## Worked example: minimum optical phonon frequency and density of crystals of three elements

For this exercise we calculated the minimum optical phonon frequency and density of 16 crystals of three elements with r2SCAN, using the unnamed code, and collected the results in the table.

| crystal | min. optical phonon at Γ (cm⁻¹) | density (g/cm³) |
|---|---|---|
| K2RhF6 (P-3m1) | 58 | 3.76 |
| NbSbO4 (Pna2_1) | 45 | 5.66 |
| Cd2TeS (R3m) | 34 | 5.31 |
| AgAuTe4 (P2/c) | 43 | 7.66 |
| Y3In2N5 (Immm) | 86 | 6.76 |
| TiNi2B (Heusler) | 112 | 7.05 |
| GaIn3O6 (R3) | 132 | 7.12 |
| ZnMoO4 (I4_1/a) | −50 | 5.55 |
| NaLuS2 (R-3m) | 123 | 5.04 |
| GaCuS2 (I-42d) | 84 | 4.41 |
| LiSiPb (P6_3/mmc) | 48 | 6.33 |
| Sr3Ta2O8 (R-3m) | −102 | 6.11 |
| Mg3ZnTe4 (P-43m) | 58 | 4.15 |
| InAu2Sb (P-6m2) | 52 | 11.44 |
| Sr6SnO8 (Fm-3m) | 74 | 4.93 |
| In2NiAg (F-43m) | 56 | 9.17 |

In this table the minimum optical phonon frequency and the density show no clear relation to each other. No crystal in the table exceeds InAu2Sb in density (11.44 g/cm³), and none falls below K2RhF6 (3.76 g/cm³). Split the table into the 4 crystals that contain indium and the rest. The mean density is 8.62 g/cm³ in the first group and 5.50 g/cm³ in the second. Before using a structure, check its phonon table. Any negative frequency there is an imaginary frequency, so the structure would not be stable in the form shown.